Using LAMMPS 22 Jul 2025 with EAM, I obtained minimum optical phonon frequency and mean nearest-neighbour distance for 13 crystals of space group Fm-3m. These are listed in the table. The mean atomic mass is given by the formula and was not part of the calculations.

```
crystal  mean atomic mass (u)  min. optical phonon at Γ (cm⁻¹)  mean nearest-neighbour distance (Å)
AlNi3                   50.77                           226.55                                2.400
TaNi3                   89.26                           186.28                                2.505
Fe3Pd                   68.49                           207.47                                2.522
NiCu3                   62.33                           177.77                                2.525
Cu7Pd                   68.91                            76.99                                2.588
CoW3                   152.61                           176.90                                2.703
FeAg3                   94.86                           131.44                                2.749
AlPd7                   96.49                            76.61                                2.764
TaW3                   183.12                           168.33                                2.765
AgW3                   164.85                           152.32                                2.786
Al7Pt                   47.99                            93.69                                2.811
Au7Pt                  196.73                            46.36                                2.870
Mg7Ta                   43.89                            86.20                                3.139
```

On the whole, a larger mean nearest-neighbour distance goes with a lower minimum optical phonon frequency in this table. TaW3 and Cu7Pd are an exception. TaW3 has the larger mean nearest-neighbour distance (2.765 Å against 2.588 Å). Yet its minimum optical phonon frequency is higher, at 168.33 cm⁻¹ against 76.99 cm⁻¹.